### Computed lattice parameter a, band gap and density across crystals of space group P6_422

The table below lists the lattice parameter a, band gap and density of 10 crystals of space group P6_422, all calculated with r2SCAN in VASP.

| crystal | a (Å) | band gap (eV) | density (g/cm³) |
|---|---|---|---|
| VSi2 | 4.534 | 0.0 | 4.7 |
| GeO2 | 5.373 | 3.9 | 3.5 |
| TaSi2 | 4.783 | 0.0 | 9.1 |
| MoSi2 | 4.587 | 0.2 | 6.3 |
| CrSi2 | 4.366 | 0.6 | 5.2 |
| CO2 | 4.255 | 6.9 | 3.0 |
| AlPO4 | 5.115 | 6.2 | 2.4 |
| TiO2 | 5.720 | 3.9 | 2.2 |
| TaAl2 | 4.988 | 0.0 | 7.8 |
| TaAg2 | 4.934 | 0.0 | 12.6 |

Looking at density alone, TaAg2 leads with 12.6 g/cm³, and TiO2 trails with 2.2 g/cm³. As a rule, the band gap falls as the density rises in this table. MoSi2 and VSi2 go against this tendency. MoSi2 has the higher density (6.3 g/cm³ against 4.7 g/cm³), yet its band gap is larger than that of VSi2: 0.2 eV compared with 0.0 eV. CO2 and TiO2 break the pattern too: CO2 has the higher density of the two (3.0 g/cm³ against 2.2 g/cm³), yet its band gap of 6.9 eV is larger than the 3.9 eV of TiO2. Among the 3 crystals that contain tantalum, the mean density is 9.8 g/cm³. For all the others it is 3.9 g/cm³.